Values for mean nearest-neighbour distance and surface energy of 10 films with (110) faces come from PBEsol calculations run in VASP 6.6.1.

```
crystal,crystal structure,film,mean nearest-neighbour distance (Å),surface energy (J/m²)
BaWO4(110),I4_1/amd,8.5 Å,1.932,0.396
Ti2SnBrN3(110),P4/mmm,10.8 Å,2.118,-0.143
Nb2CN(110),P4/mmm,6.6 Å,2.134,1.630
YScInN3(110),I4mm,7.0 Å,2.238,1.000
AlCoCu(110),half-Heusler,9.7 Å,2.335,1.426
AlNiCu(110),I4mm,4.1 Å,2.401,1.660
ZrGaCo2(110),Heusler,4.2 Å,2.404,1.822
AlCuRu(110),half-Heusler,9.9 Å,2.440,0.100
CdS(110),zinc blende,4.2 Å,2.448,0.359
TiZnPd2(110),P4/mmm,9.1 Å,2.599,1.383
```

ZrGaCo2(110) has the highest surface energy (1.822 J/m²), Ti2SnBrN3(110) the lowest (-0.143 J/m²). In this set, the mean nearest-neighbour distance shows no clear trend with the surface energy.